Volumes per atom in a set of crystals that contain beryllium

For 9 crystals that contain beryllium, the volumes per atom were calculated with SevenNet-l3i5 using SevenNet 0.13.0, and the results are collected in the table below. The mean atomic mass listed here requires no calculation beyond averaging the atomic masses in the formula.

| crystal | structure | mean atomic mass (u) | volume per atom (Å³) |
|---|---|---|---|
| MgBeO2 | P3m1 | 16.3 | 9.64 |
| BeSO4 | I-4 | 17.5 | 12.44 |
| Be5Al4Fe2 | C2/m | 24.1 | 11.34 |
| ZnBeO2 | Pmn2_1 | 26.6 | 9.35 |
| Be2Cu | cubic Laves | 27.2 | 9.09 |
| BeCu4O6 | R-3m | 32.7 | 11.67 |
| Zn6Be2TeSeS6 | Pm | 50.6 | 20.39 |
| BeGeAs2 | R3m | 57.9 | 20.40 |
| BePbSeS | Pmm2 | 81.8 | 24.21 |

On balance, a larger volume per atom goes with a higher mean atomic mass in this set. An exception is BeSO4 compared with Be2Cu: although the volume per atom of BeSO4 is larger (12.44 Å³ against 9.09 Å³), its mean atomic mass is lower (17.5 u against 27.2 u). The 3 crystals that contain sulfur have a mean volume per atom of 19.01 Å³, against 11.91 Å³ for the rest. In terms of volume per atom, BePbSeS (24.21 Å³) and Be2Cu (9.09 Å³) mark the two ends of the range.